### Table of distance to the site's neighbours and change in volume per atom: point defects in crystals that contain aluminium

The table lists the distance to the site's neighbours and change in volume per atom of 17 point defects in crystals that contain aluminium, calculated with PBE in GPAW.

```
crystal     crystal structure                                                               defect  mean distance to neighbours (Å)  change in volume (%)
Hf5Al2C3                 R-3m                                           Cd-doped, cell of 30 atoms                             3.19                   0.9
Al4CuPt                  I422                                           Pb-doped, cell of 24 atoms                             3.13                   3.2
Al13Os4                  C2/m                                                             7.69% Cd                             2.94                   2.3
AlGa3Sb4                   Pm                                           In-doped, cell of 32 atoms                             2.82                   1.3
LaZn2AlAs              P4/nmm                                                               25% Cd                             2.69                   3.9
Al3Sb2As                 P3m1                                           Ge-doped, cell of 24 atoms                             2.68                   0.8
SrCaAl4Si4               P2/m                                                             12.5% In                             2.67                   1.9
Al2CuIr                P4/mmm                                                               25% Zn                             2.62                   0.0
AlInAsP                  Pmm2                       25% S, −1.5% biaxial strain in the (001) plane                             2.55                   1.1
AlCo                CsCl type                                           Ir-doped, cell of 32 atoms                             2.53                   1.4
AlGaIn2As4               Pmm2                                           Zn-doped, cell of 32 atoms                             2.49                  -0.1
Al2AsP                  P-4m2                                                             12.5% Ge                             2.49                   1.1
AlP                     I-4m2  As-doped, −0.8% biaxial strain in the (001) plane, cell of 54 atoms                             2.44                   0.3
Al2PN                     R3m                                                               25% Ge                             2.39                   0.3
TaAlSiC                   R3m                                                               25% Ag                             2.37                   3.1
ScAl5N6                    R3                                            S-doped, cell of 24 atoms                             2.37                   5.3
Ti3NbAl2C2               P3m1                                                             12.5% Ge                             2.35                   3.6
```

The largest distance to the site's neighbours belongs to Cd-doped Hf5Al2C3 (3.19 Å), the smallest to Ti3NbAl2C2 with 12.5% Ge (2.35 Å). Here distance to the site's neighbours and change in volume per atom vary without a clear connection. Similar in distance to the site's neighbours, at 2.69 Å and 2.68 Å, LaZn2AlAs with 25% Cd and Ge-doped Al3Sb2As differ clearly in change in volume per atom, at 3.9 % and 0.8 %.